The values in the table were obtained from PBE+D3(BJ) calculations in CP2K and cover the band gap and mean nearest-neighbour distance of 17 crystals that contain boron. No calculation was needed for the mean atomic mass, which followed from the formula.

```
crystal     structure  band gap (eV)  mean nearest-neighbour distance (Å)  mean atomic mass (u)
InBBiAs           R3m          0.000                                 2.30                 102.4
In2BSb3          Imm2          0.000                                 2.48                 101.0
B2BiAs          P-4m2          0.445                                 2.18                  76.4
GaBSbAs          Pmm2          0.000                                 2.29                  69.3
AlInBAs3           Cm          0.360                                 2.25                  62.9
Al3BSbAs3        Ima2          0.000                                 2.30                  54.8
InBAsN            R3m          0.000                                 1.84                  53.6
AlB3As4          Imm2          0.000                                 2.01                  44.9
LiBSe2           P3m1          0.000                                 2.10                  43.9
AlB7As8          Imm2          0.376                                 1.98                  43.9
Ga2InB2P5       I-4m2          0.427                                 2.18                  43.1
GaBAsN          P-6m2          0.000                                 1.90                  42.4
NaBCl4           Cmcm          5.378                                 2.04                  29.3
Al2B2AsPN2      P-6m2          0.000                                 1.85                  26.2
BP           wurtzite          1.068                                 1.94                  20.9
BP          rock salt          0.000                                 2.13                  20.9
MgB2F8          P-3m1          7.957                                 1.46                  18.0
```

Across the table, the mean atomic mass was generally higher for crystals whose mean nearest-neighbour distance was larger. Comparing BP (rock salt) with InBAsN went against the tendency: the mean nearest-neighbour distance of BP (rock salt) was larger (2.13 Å against 1.84 Å), yet its mean atomic mass was lower (20.9 u against 53.6 u).

We expected the PBE+D3(BJ) band gaps to fall short of measured values, as they usually do.